Below are calculated minimum direct gaps for 7 crystals that contain strontium. Method: RPBE, program: GPAW. Before these calculations, the structures had been relaxed with PBE. The mean atomic mass column isn't a calculated result. It follows directly from the formula.

| crystal | structure | minimum direct gap (eV) | mean atomic mass (u) |
|---|---|---|---|
| SrZr2PbO6 | Amm2 | 3.731 | 57 |
| BaSrCaMgSn2O8 | P3m1 | 2.194 | 47 |
| BaSrZr2O6 | Amm2 | 3.579 | 50 |
| Ba2SrHf3O9 | P4/mmm | 3.931 | 69 |
| SrSnO3 | cubic perovskite | 1.892 | 51 |
| Sr2ScNbO6 | P4/mmm | 0.990 | 41 |
| Sr2TiSnO6 | C2/m | 2.849 | 44 |

Minimum direct gap and mean atomic mass tend to move together here. The crystals with a larger minimum direct gap mostly show a higher mean atomic mass. Sr2TiSnO6 and SrSnO3 go against this. Sr2TiSnO6 has the larger minimum direct gap of the two (2.849 eV against 1.892 eV), yet its mean atomic mass is lower: 44 u against 51 u. Of all the crystals here, Sr2ScNbO6 has the smallest minimum direct gap, 0.990 eV, and Ba2SrHf3O9 the largest, 3.931 eV.